## Crystals that contain titanium: density, mean nearest-neighbour distance and formation energy

The table lists the density, mean nearest-neighbour distance and formation energy of 14 crystals that contain titanium, calculated with r2SCAN in the unnamed code. Unlike the other columns, the mean atomic mass is obtained directly from the formula and not from the calculations.

| crystal | density (g/cm³) | mean nearest-neighbour distance (Å) | formation energy (eV/atom) | mean atomic mass (u) |
|---|---|---|---|---|
| HfTiO4 (Cmmm) | 7.01 | 1.99 | -3.5063 | 48 |
| TiTa2Nb2N5 (R3m) | 10.57 | 2.17 | -1.2305 | 67 |
| HfTiInCuO6 (R3) | 7.08 | 1.98 | -2.5477 | 50 |
| TiAgS2 (R3m) | 5.18 | 2.54 | -1.0177 | 55 |
| Zr3TiN4 (Cmmm) | 6.84 | 2.23 | -1.8996 | 47 |
| Ti2HgC2 (P4mm) | 6.28 | 2.10 | -0.0893 | 64 |
| BaCa3Ti4O12 (Im-3m) | 4.53 | 2.10 | -3.3806 | 32 |
| Ti3Ga (P6_3/mmc) | 5.48 | 2.78 | -0.3606 | 53 |
| Ti2In5 (P4/mbm) | 7.40 | 2.97 | -0.2420 | 96 |
| TiAl4Mo (C2/m) | 4.55 | 2.64 | -0.3590 | 42 |
| Ba2TiTaO6 (P4/mmm) | 7.46 | 2.17 | -3.3183 | 60 |
| HfTi2Pb3O9 (Cmmm) | 8.94 | 2.09 | -2.5855 | 69 |
| TiNbMo (I4mm) | 7.84 | 2.73 | -0.0618 | 79 |
| TiTa2NbN4 (R3m) | 11.16 | 2.16 | -1.2621 | 70 |

Ti2In5 has the largest mean nearest-neighbour distance in the table, 2.97 Å. The smallest value, 1.98 Å, belongs to HfTiInCuO6. Crystals with a larger mean nearest-neighbour distance generally have a higher formation energy as well. Zr3TiN4 and Ti2HgC2 are one exception. Zr3TiN4 has the larger mean nearest-neighbour distance of the two, 2.23 Å compared with 2.10 Å, while its formation energy, -1.8996 eV/atom, is lower than that of Ti2HgC2, -0.0893 eV/atom.